For 10 crystals of space group I4_1/amd, the volume per atom, maximum zone-centre phonon frequency without LO shift and minimum optical phonon frequency were calculated with PET-OMat-S, using UPET. The results are given in the table below. The mean atomic mass is given by the formula of each crystal and does not come from the calculations.

| crystal | volume per atom (Å³) | mean atomic mass (u) | max. phonon at Γ, no LO shift (cm⁻¹) | min. optical phonon at Γ (cm⁻¹) |
|---|---|---|---|---|
| In | 28.577 | 115 | 105.4 | -29.95 |
| Tl2Ru | 25.045 | 170 | 192.1 | -27.01 |
| NaGdO2 | 14.512 | 53 | 391.4 | 81.47 |
| CaHfN2 | 13.029 | 62 | 533.3 | -205.41 |
| MgHfN2 | 11.289 | 58 | 550.6 | 130.88 |
| BaCu2O2 | 17.023 | 59 | 593.7 | 46.78 |
| LuAlN2 | 11.250 | 57 | 628.7 | -239.77 |
| YAlN2 | 12.003 | 36 | 630.1 | -289.98 |
| LuVO4 | 13.052 | 48 | 878.4 | 97.89 |
| HfSiO4 | 10.971 | 45 | 991.0 | 145.07 |

As a general tendency, the maximum zone-centre phonon frequency without LO shift is lower where the volume per atom is larger. An exception is found in LuVO4 and MgHfN2: although the volume per atom of LuVO4 is larger (13.052 Å³ against 11.289 Å³), its maximum zone-centre phonon frequency without LO shift is higher than that of MgHfN2 (878.4 cm⁻¹ against 550.6 cm⁻¹). Similarly, BaCu2O2 and CaHfN2 do not conform. The volume per atom of BaCu2O2, 17.023 Å³, is larger than the 13.029 Å³ of CaHfN2. Even so, the maximum zone-centre phonon frequency without LO shift of BaCu2O2 (593.7 cm⁻¹) is higher than that of CaHfN2 (533.3 cm⁻¹). Averaged over the 4 crystals that contain nitrogen, the volume per atom is 11.893 Å³. For the remaining crystals the mean is 18.197 Å³.

Where the table gives a negative phonon frequency, the frequency is in fact imaginary. This means the structure cannot be regarded as stable in this form.